Calculated electron affinity and minimum direct gap of films with (001) faces

For this numerical experiment the electron affinity and minimum direct gap of 10 films with (001) faces were calculated with HSEsol, using VASP 6.6.1, and the results are collected in the following table. The structures used here were not relaxed in the present calculations but had previously been relaxed with PBEsol.

```
crystal        crystal structure                     film  electron affinity (eV)  minimum direct gap (eV)
PbF2(001)             P2_12_12_1                    8.0 Å                     1.7                    5.943
In3Tl2I5(001)                  –  12 Å, Tl at the surface                     3.4                    2.104
SiGe(001)                   Pmma          5.5 Å, H-capped                     3.1                    2.659
K2In3I5(001)                   –   12 Å, K at the surface                     2.2                    2.613
HfTiO4(001)                 P2/c                    5.0 Å                     2.7                    4.458
Mg4Sb2O(001)              I4/mmm                   14.4 Å                     4.3                    1.040
RhAsTe(001)                P2_13                   15.4 Å                     4.7                    0.728
BaH2(001)                   Pnma                    3.9 Å                     1.1                    3.451
PbTe(001)              rock salt                    9.7 Å                     3.7                    1.171
SnSO(001)                  P2_13                   11.5 Å                     5.1                    1.994
```

Within the table, PbF2(001) has the largest minimum direct gap, at 5.943 eV, while RhAsTe(001) has the smallest, at 0.728 eV. Crystals with a larger minimum direct gap tend to have a smaller electron affinity, although the trend is not strict. One pair that departs from this trend is SnSO(001) and Mg4Sb2O(001). Although the minimum direct gap of SnSO(001) is larger (1.994 eV compared with 1.040 eV), its electron affinity of 5.1 eV is larger than the 4.3 eV found for Mg4Sb2O(001).